**Crystals of space group Ima2 that contain phosphorus: lattice parameter c, lattice parameter b and volume per atom**

The values in the following table, the lattice parameter c, lattice parameter b and volume per atom of 6 crystals of space group Ima2 that contain phosphorus, were obtained from PBEsol calculations in the unnamed plane-wave code. Unlike the other columns, the mean atomic mass is not calculated but taken from the chemical formula.

```
crystal  mean atomic mass (u)    c (Å)  b (Å)  volume per atom (Å³)
GaSbP2                  63.36   9.4655  9.602                21.858
Ga2SbP                  73.05  11.5505  8.186                24.131
GaInP2                  61.62  11.3066  8.019                22.686
Ga2AsP                  61.34  11.0936  7.847                21.342
GaAlP2                  39.66  10.9130  7.715                20.300
GaBP2                   35.62   9.9273  7.125                15.601
```

On the whole, the lattice parameter c is larger where the volume per atom is larger, although the rule is not strict. GaSbP2 and GaAlP2 provide a counterexample. The volume per atom of GaSbP2 is larger (21.858 Å³ against 20.300 Å³), but the lattice parameter c of GaSbP2 is smaller (9.4655 Å against 10.9130 Å). The largest lattice parameter c belongs to Ga2SbP (11.5505 Å) and the smallest to GaSbP2 (9.4655 Å).